Listed here are 7 crystals that contain titanium with their density of states near the Fermi level, mean nearest-neighbour distance and formation energy, calculated at the PBEsol level using GPAW. The mean atomic mass follows directly from the formula and does not depend on the calculations. These calculations say nothing about whether every crystal listed can be made, and some exist only on paper.

| crystal | structure | DOS within 0.2 eV of the Fermi level (states/eV per atom) | mean atomic mass (u) | mean nearest-neighbour distance (Å) | formation energy (eV/atom) |
|---|---|---|---|---|---|
| SrTiCuH6 | F-43m | 0.82 | 23 | 1.8998 | -0.0434 |
| TiVC | P3m1 | 1.11 | 37 | 2.0477 | -0.5434 |
| HfTiSi2 | Pmmm | 0.50 | 71 | 2.6862 | -0.5484 |
| TiTa2NbC4 | Cm | 0.31 | 69 | 2.1889 | -0.7636 |
| YTi2S4I | P4/mmm | 0.48 | 55 | 2.4470 | -1.3901 |
| La2TiZnO6 | P4/mmm | 0.05 | 49 | 2.0731 | -2.9268 |
| YTiO3 | cubic perovskite | 0.37 | 37 | 2.0815 | -3.0644 |

As a tendency, the mean nearest-neighbour distance and the mean atomic mass rise together: the crystals whose mean nearest-neighbour distance is larger are mostly those whose mean atomic mass is higher. YTi2S4I does not fit this tendency: its mean nearest-neighbour distance is larger than that of TiTa2NbC4 (2.4470 Å against 2.1889 Å), yet its mean atomic mass is lower (55 u against 69 u).